Single layers compared by maximum atomic spin moment and mean nearest-neighbour distance

Each row gives one of 9 single layers. The columns hold the maximum atomic spin moment and mean nearest-neighbour distance, as calculated with PBE in GPAW.

```
crystal,max. spin moment of an atom (μB),mean nearest-neighbour distance (Å)
VW2Se3S3,0.531,2.43
FeAsTe3,0.677,2.56
VBrN,1.111,2.18
FeNi3S4,1.812,2.21
CrCl3,2.724,2.36
CrSiS3,2.739,2.23
CrMoGe2Se6,2.864,2.45
CrMoGe2Te6,2.922,2.62
MnF2,4.475,2.16
```

In this set, the mean nearest-neighbour distance does not follow the maximum atomic spin moment in any clear way. The mean nearest-neighbour distance ranges from 2.16 Å for MnF2 to 2.62 Å for CrMoGe2Te6.